The table lists volume per atom and density for 16 crystals of space group P6/mmm that contain fluorine, calculated with PBE in VASP 6.6.1. The mean atomic mass depends only on the formula of a crystal and is therefore not part of the calculated results.

| crystal | volume per atom (Å³) | mean atomic mass (u) | density (g/cm³) |
|---|---|---|---|
| Lu3Y2F | 32.6 | 120.29 | 6.1 |
| TeS2F2 | 21.3 | 45.94 | 3.6 |
| ScF | 20.0 | 31.98 | 2.6 |
| Ta2AlF3 | 13.7 | 74.31 | 9.0 |
| HfNbF3 | 19.4 | 65.68 | 5.6 |
| Zr3F2 | 22.2 | 62.33 | 4.7 |
| Si3F4 | 13.4 | 22.89 | 2.8 |
| Be3F2 | 16.4 | 13.01 | 1.3 |
| MgTlF4 | 13.9 | 50.78 | 6.1 |
| GaPt2F | 15.5 | 119.72 | 12.8 |
| NiF | 11.2 | 38.85 | 5.8 |
| BaAgF3 | 30.5 | 60.44 | 3.3 |
| LiF | 9.0 | 12.97 | 2.4 |
| Sc3ZrF2 | 17.3 | 44.01 | 4.2 |
| Cs3LaF2 | 38.7 | 95.94 | 4.1 |
| Hf2F | 19.4 | 125.33 | 10.7 |

On the whole, density and mean atomic mass rise together in this table: where the density is higher, the mean atomic mass is mostly higher too. The comparison of MgTlF4 with Cs3LaF2 runs against the tendency: the density of MgTlF4 is higher (6.1 g/cm³ against 4.1 g/cm³), whereas its mean atomic mass is lower (50.78 u against 95.94 u). It may seem surprising that Cs3LaF2 is less dense than MgTlF4 while having heavier atoms. The explanation is the volume per atom: 38.7 Å³ for Cs3LaF2 against 13.9 Å³ for MgTlF4, which more than makes up for the extra mass. Likewise, NiF has the higher density when set against BaAgF3, at 5.8 g/cm³ versus 3.3 g/cm³, while its mean atomic mass, at 38.85 u, is lower than the 60.44 u of BaAgF3. The lower density of BaAgF3 compared with NiF comes entirely from the space its atoms occupy. Its volume per atom is 30.5 Å³, while that of NiF is 11.2 Å³, and this difference is large enough to offset the heavier atoms of BaAgF3. The density ranges from 1.3 g/cm³ for Be3F2 to 12.8 g/cm³ for GaPt2F.